The density, mean nearest-neighbour distance and formation energy of crystals that contain vanadium

The table lists 9 crystals that contain vanadium. For each one it gives the density, mean nearest-neighbour distance and formation energy. All values were calculated with r2SCAN in VASP 6.6.1.

| crystal | density (g/cm³) | mean nearest-neighbour distance (Å) | formation energy (eV/atom) |
|---|---|---|---|
| Nb2VWO8 (Cmm2) | 6.744 | 1.9677 | -2.66 |
| Hf3V2N5 (Immm) | 10.835 | 2.1993 | -1.74 |
| HfNbV2N4 (P4/mmm) | 8.613 | 2.1578 | -1.43 |
| Ti5VC6 (C2/m) | 5.050 | 2.1329 | -0.96 |
| TiVB2 (C2/m) | 5.124 | 2.0286 | -0.88 |
| V2SiP2S2 (P-6m2) | 3.717 | 2.3307 | -0.38 |
| TiVGe2 (Pmm2) | 6.690 | 2.6452 | -0.28 |
| TiVGe2 (R-3m) | 6.177 | 2.5231 | -0.24 |
| VSi3C4 (P3m1) | 3.570 | 1.8924 | -0.20 |

VSi3C4 has the highest formation energy in the table, at -0.20 eV/atom. Nb2VWO8 has the lowest, at -2.66 eV/atom. Sort the crystals by formation energy, and the density mostly falls as you go. Not every crystal fits. TiVGe2 (Pmm2) has a higher formation energy than Ti5VC6, -0.28 eV/atom against -0.96 eV/atom. Yet its density is higher, 6.690 g/cm³ against 5.050 g/cm³. Likewise, compare TiVGe2 (R-3m) with V2SiP2S2. The formation energy is -0.24 eV/atom for TiVGe2 (R-3m) and -0.38 eV/atom for V2SiP2S2. The density is 6.177 g/cm³ for TiVGe2 (R-3m) and 3.717 g/cm³ for V2SiP2S2. Here the crystal with the higher formation energy has the density that is higher.